**Crystals that contain tin: band gaps**

The table lists the band gaps of 9 crystals that contain tin, calculated with HSE06 in the unnamed code. These calculations use structures previously relaxed with PBEsol. Mean atomic masses are taken from the formulas, not from the calculations.

| crystal | structure | mean atomic mass (u) | band gap (eV) |
|---|---|---|---|
| MgZnCdSnO4 | Pmmm | 48.1 | 0.0 |
| ZnAu2SnSe4 | Aem2 | 111.7 | 0.0 |
| Ba3ZrSn2O9 | P-3m1 | 59.0 | 4.6 |
| Hf2SnPb3O9 | P4/mmm | 82.8 | 3.6 |
| MnNiSn | P6_3/mmc | 77.4 | 0.0 |
| Sn3N4 | P31c | 58.9 | 1.5 |
| HfSnS4 | P2_1/m | 70.9 | 0.8 |
| BaSnO3 | cubic perovskite | 60.8 | 2.6 |
| Sr2RuSnO6 | P4/mmm | 49.1 | 0.0 |

The mean atomic mass hardly differs between Ba3ZrSn2O9 (59.0 u) and Sn3N4 (58.9 u), while the band gap does (4.6 eV against 1.5 eV). In this table, mean atomic mass and band gap show no clear relation.